**Computed electron affinity, ionisation energy and band gap across films with (100) faces**

Below are 7 films with (100) faces with their electron affinity, ionisation energy and band gap. Each value was computed in VASP at the r2SCAN level. Before these calculations, the geometries were relaxed with LDA.

| crystal | crystal structure | film | electron affinity (eV) | ionisation energy (eV) | band gap (eV) |
|---|---|---|---|---|---|
| SnO2(100) | I4_1/amd | 6.0 Å | 5.0 | 6.7 | 1.8 |
| GaTlSe2(100) | I4/mcm | 3.9 Å | 4.5 | 5.7 | 1.2 |
| Al3As2P(100) | I-4m2 | 7.9 Å | 4.3 | 5.7 | 1.5 |
| CuAsS(100) | Pnma | 11.2 Å | 4.1 | 4.4 | 0.3 |
| TiSnO4(100) | I-4m2 | 7.6 Å | 4.0 | 7.4 | 3.4 |
| Ga2S3(100) | Imm2 | 12.6 Å | 4.0 | 6.2 | 2.3 |
| ZrO2(100) | Pca2_1 | 5.2 Å | 3.4 | 7.7 | 4.2 |

In most cases, where the ionisation energy is higher, the band gap is larger. The trend fails for SnO2(100) against Ga2S3(100). Ionisation energy: 6.7 eV and 6.2 eV. Band gap: 1.8 eV and 2.3 eV. The band gap of SnO2(100) is smaller despite the higher ionisation energy. The 3 crystals that contain oxygen have a mean band gap of 3.1 eV. The rest average 1.3 eV.